## Outward shift of the neighbours and maximum shift of a host atom of gallium vacancies in crystals that contain phosphorus from calculation

The table lists the outward shift of the neighbours and maximum shift of a host atom of 9 gallium vacancies in crystals that contain phosphorus, calculated with PBEsol in VASP.

\begin{tabular}{lrrrr}
\hline
crystal & crystal structure & defect & mean outward shift of neighbours (Å) & max. shift of a host atom (Å) \\
\hline
AlGa2InP4 & Cm & Ga vacancy (site 1 of 2), cell of 31 atoms & -0.2 & 0.69 \\
Ga2InP3 & Imm2 & Ga vacancy, cell of 29 atoms & -0.2 & 0.29 \\
AlGa2InAsP3 & Pm & Ga vacancy (next to 4 P), cell of 31 atoms & -0.2 & 0.43 \\
Ga4InP5 & R3m & Ga vacancy (site 3 of 4), cell of 29 atoms & -0.2 & 0.22 \\
GaInAsP & Pm & Ga vacancy (site 3 of 3), cell of 23 atoms & -0.2 & 0.44 \\
Al3Ga2AsP4 & R3m & Ga vacancy (next to 3 As and 1 P), cell of 29 atoms & -0.3 & 0.35 \\
Ga2In2As3P & R3m & Ga vacancy (next to 3 As and 1 P), cell of 31 atoms & -0.2 & 0.45 \\
GaIn2P3 & Imm2 & Ga vacancy, cell of 29 atoms & -0.2 & 0.29 \\
Ga2AsP & P3m1 & Ga vacancy (site 5 of 6), cell of 35 atoms & -0.2 & 0.24 \\
\hline
\end{tabular}

No systematic trend connects the maximum shift of a host atom with the outward shift of the neighbours in the table.